**Results for films with (001) faces: ionisation energy, electron affinity and minimum direct gap**

We calculated the ionisation energy, electron affinity and minimum direct gap of 6 films with (001) faces with LDA, using VASP, and the results are given below. The geometries used here came from an earlier relaxation with HSE06.

```
crystal        crystal structure    film  ionisation energy (eV)  electron affinity (eV)  minimum direct gap (eV)
TlCl(001)              rock salt  19.0 Å                     5.8                    3.15                     2.62
Ca2PN3(001)                 Cmce  16.8 Å                     4.5                    1.92                     2.54
Sr5TeSe4(001)               I4/m  12.6 Å                     4.8                    2.76                     2.01
GeN2(001)                   Pa-3   9.4 Å                     5.3                    4.07                     1.84
Bi2SO2(001)                 Pnnm   7.6 Å                     5.2                    3.60                     1.69
RhSbS(001)                 P2_13  12.0 Å                     5.1                    4.85                     0.27
```

At the top of the range in minimum direct gap stood TlCl(001) with 2.62 eV, and at the bottom RhSbS(001) with 0.27 eV. A larger minimum direct gap tended to go with a smaller electron affinity. A counterexample was TlCl(001) compared with Ca2PN3(001). Its minimum direct gap of 2.62 eV exceeded the 2.54 eV of Ca2PN3(001), but its electron affinity of 3.15 eV was larger than the 1.92 eV of Ca2PN3(001).